For 20 point defects in crystals that contain lanthanum, the distance to the site's neighbours and change in volume per atom were calculated with PET-OMat-S in UPET. The values are collected in the following table.

```
crystal	crystal structure	defect	mean distance to neighbours (Å)	change in volume (%)
LaB2C2	P4/mbm	25% P	1.8755	11.4
LaTaN2O	Fmmm	Se-doped, cell of 30 atoms	2.4414	4.5
RbLaO2	R-3m	S-doped, cell of 28 atoms	2.9056	3.9
LaMg4Si3	P4/mmm	Sb-doped, cell of 32 atoms	2.8968	2.2
La4MgS6O	P6_3mc	Bi-doped, cell of 48 atoms	2.8326	1.4
LaPt2Si2	Cmme	Ga-doped, cell of 30 atoms	2.6324	1.0
LaIrSi3	I4mm	Al-doped, cell of 25 atoms	2.6389	0.8
Ba2LaTaO6	R-3	F-doped, cell of 30 atoms	2.3354	0.7
KLaTi2O6	P4/mmm	4.17% N	1.9173	0.7
Ba2LaRuO6	P-1	N-doped, cell of 40 atoms	1.6862	0.4
La6GaAs	P4/mmm	Ge-doped, cell of 32 atoms	3.4419	0.3
LaAuPb	P6_3mc	Sr-doped, cell of 24 atoms	3.5764	0.3
LaSn3	Cu3Au type	Sb-doped, cell of 32 atoms	3.4180	0.1
La3Pd3As4	I-43d	16.7% Zn	2.8375	0.0
La3NbO7	Pnma	Eu-doped, cell of 44 atoms	2.4562	-0.2
La3SnO3	C2/m	Ga-doped, cell of 28 atoms	3.8558	-0.7
LaAu	Cmcm	Y-doped, cell of 24 atoms	3.1354	-1.2
LaNi2As2	P4/nmm	25% Si	2.4076	-1.2
LaIr2	cubic Laves	25% Cu	2.6544	-2.5
LaCuSbO	P4/nmm	12.5% Ge	2.4178	-3.3
```

Among these crystals, Ga-doped La3SnO3 has the largest distance to the site's neighbours, at 3.8558 Å, and N-doped Ba2LaRuO6 the smallest, at 1.6862 Å. Knowing the change in volume per atom of a crystal in this table gives no clear indication of its distance to the site's neighbours.